# Nitrogen-doped crystals and their calculated distance to the site's neighbours and substitution energy

The table lists the distance to the site's neighbours and substitution energy of 15 nitrogen-doped crystals, as calculated with PET-OMat-S+D3(BJ) in UPET 0.3.1.

| crystal | crystal structure | defect | mean distance to neighbours (Å) | substitution energy (eV) |
|---|---|---|---|---|
| C | – | N-doped, sheet, cell of 32 atoms | 1.41 | 0.190 |
| SiC | wurtzite | N-doped, cell of 36 atoms | 1.90 | -1.366 |
| TiSnS4 | P-3m1 | N-doped, −0.8% biaxial strain in the (0001) plane, cell of 24 atoms | 1.95 | 1.454 |
| Ga4TeSe2S | P3m1 | N-doped, cell of 32 atoms | 1.96 | 2.245 |
| Zn2SeS | P6_3mc | N-doped, cell of 32 atoms | 1.98 | 2.647 |
| Mo2TeSe3 | P3m1 | N-doped, −1.5% biaxial strain in the (0001) plane, cell of 24 atoms | 1.99 | 1.425 |
| Zr2TeSO2 | P2_1 | N-doped, cell of 24 atoms | 2.00 | 1.830 |
| Mo2SeS3 | P3m1 | N-doped, cell of 24 atoms | 2.02 | 1.984 |
| W2SeS3 | P3m1 | N-doped, cell of 24 atoms | 2.03 | 1.857 |
| W2Mo2TeS7 | P3m1 | N-doped, cell of 36 atoms | 2.04 | 1.924 |
| GaAs | zinc blende | N-doped, cell of 32 atoms | 2.05 | 0.556 |
| Ga3As2P | P3m1 | N-doped, cell of 24 atoms | 2.08 | 1.038 |
| BiSb3Te5Se | R3m | N-doped, cell of 40 atoms | 2.17 | 2.267 |
| InAs | zinc blende | N-doped, cell of 32 atoms | 2.24 | 1.004 |
| BiSe | P-3m1 | N-doped, cell of 36 atoms | 2.29 | 2.228 |

Knowing the distance to the site's neighbours of a crystal in this table gives no clear indication of its substitution energy. Averaged over the 7 crystals that contain selenium, the substitution energy is 2.093 eV. For the remaining crystals the mean is 0.829 eV. The defects are neutral, and their energies refer to atoms exchanged with the pure elements.